# Crystals of three elements: volume per atom and static permittivity

We calculated the volume per atom and static permittivity of 9 crystals of three elements with PBEsol, using the unnamed code. The table collects the results. The mean atomic mass is read off the formula. It is not an output of the calculations.

```
crystal            volume per atom (Å³)  mean atomic mass (u)  static relative permittivity
HfZnO3 (R-3)                       11.4                    58                         20.88
SrSnO3 (Imma)                      13.2                    51                         19.54
Ge2SiN4 (R3m)                       9.4                    33                         15.02
GeSnO4 (P2/c)                      10.5                    43                         14.13
CuScO2 (P6_3/mmc)                  12.5                    35                         13.56
LaVO4 (I4_1/amd)                   14.9                    42                         12.45
Al2AsP (R3m)                       21.6                    40                         11.00
CsRbH2 (P4/mmm)                    28.6                    55                         10.77
Cs2BrCl (P4/mmm)                   36.0                    95                          9.10
```

Crystals with a higher static permittivity mostly have a smaller volume per atom. Compare HfZnO3 and Ge2SiN4. The static permittivity of HfZnO3 is higher, 20.88 against 15.02, but its volume per atom is larger: 11.4 Å³ against 9.4 Å³.